A table of minimum direct gaps for crystals that contain sulfur

For 14 crystals that contain sulfur, the minimum direct gaps were calculated with HSE06@PBE in GPAW, and the table gathers the results. Before these calculations, the crystal structures were relaxed with r2SCAN. The mean atomic mass column is read off the formula, not computed in the runs.

```
crystal              minimum direct gap (eV)  mean atomic mass (u)
Zn4Te3S (Cm)                            1.47                    85
Mg2Cd2Te2SeS (Pmm2)                     1.84                    80
Zr2HfPb3S9 (P3m1)                       1.96                    85
LiBiS2 (R-3m)                           1.99                    70
Zr3HfS8 (P1)                            2.08                    59
Zn3HgS4 (Pm)                            2.17                    66
SrAgSF (P4/nmm)                         2.31                    62
CdZnS2 (P-4m2)                          2.42                    60
BiSI (Pnma)                             2.62                   123
ZnS (NiAs type)                         2.81                    49
AlAgS2 (I-42d)                          3.16                    50
La3AgGeS7 (P6_3)                        3.58                    68
Na2SrGeS4 (I-42m)                       3.64                    42
BeS (P4_2/mnm)                          4.96                    21
```

At the top stands BeS, whose minimum direct gap of 4.96 eV is the largest in the table. At the other end lies Zn4Te3S, at 1.47 eV. In most rows, minimum direct gap and mean atomic mass pull in opposite directions: a larger minimum direct gap usually comes with a lower mean atomic mass. The rule does not hold for every pair. BiSI has a larger minimum direct gap than LiBiS2 (2.62 eV against 1.99 eV), yet a higher mean atomic mass (123 u against 70 u).